Below are 16 films with (010) faces that contain cobalt. For each one the maximum atomic spin moment and mean nearest-neighbour distance were calculated with PBEsol, using Quantum ESPRESSO.

```
crystal          crystal structure                    film  max. spin moment of an atom (μB)  mean nearest-neighbour distance (Å)
V2CoSe4(010)                  C2/m                   5.0 Å                               0.9                                2.324
CoNiPt(010)                   Imm2                   5.4 Å                               2.0                                2.479
FeCoB2(010)                 Pmc2_1                  11.7 Å                               2.0                                1.925
CoPt2Ir(010)                     –  8 Å, Co at the surface                               2.0                                2.554
CoNi2Pt2(010)                 Imm2                   5.4 Å                               2.1                                2.449
AlFeCo2(010)                     –  8 Å, Al at the surface                               2.3                                2.379
MgCoF4(010)                   Cmmm                   6.6 Å                               2.5                                1.948
FeCo2Ru(010)                     –  8 Å, Ru at the surface                               2.6                                2.400
Fe3Co(010)                    Cmmm                   4.0 Å                               2.7                                2.364
FeCo(010)                     Cmme                   7.9 Å                               2.7                                2.378
Fe3Co2(010)                   Fmmm                   4.0 Å                               2.8                                2.359
FeCoNi(010)                   Imm2                   8.8 Å                               2.8                                2.435
Fe2Co2NiPt(010)               Amm2                   3.6 Å                               2.9                                2.411
NaCoF4(010)                   Cmmm                  14.2 Å                               2.9                                1.957
MnFeCo2(010)                  Imm2                   6.0 Å                               3.2                                2.390
Li2FeCoO4(010)                C2/m                   5.6 Å                               3.3                                1.901
```

The maximum atomic spin moment ranges from 0.9 μB for V2CoSe4(010) to 3.3 μB for Li2FeCoO4(010). Is the mean nearest-neighbour distance related to the maximum atomic spin moment here? The table shows no clear link.